## The volume per atom and minimum direct gap of crystals that contain chlorine

In the table that follows, 6 crystals that contain chlorine are listed together with their volume per atom and minimum direct gap, as calculated with revPBE+D3 in SIESTA 5.4.2.

\begin{tabular}{lrr}
\hline
crystal & volume per atom (Å³) & minimum direct gap (eV) \\
\hline
Li2AuCl3 (Cmcm) & 18.742 & 2.13 \\
MgCl2 (R-3m) & 22.517 & 5.61 \\
CaCl2 (fluorite) & 25.683 & 5.29 \\
LaCl3 (P6\_3/m) & 26.503 & 3.82 \\
Cd3Br2Cl2F2 (Fmmm) & 29.832 & 2.22 \\
Sr2IBrCl2 (R3m) & 34.935 & 4.89 \\
\hline
\end{tabular}

At one end of the range lies Sr2IBrCl2, with a volume per atom of 34.935 Å³, and at the other end lies Li2AuCl3, with a volume per atom of 18.742 Å³. The minimum direct gap and the volume per atom do not appear to be related in any clear way for the crystals listed here.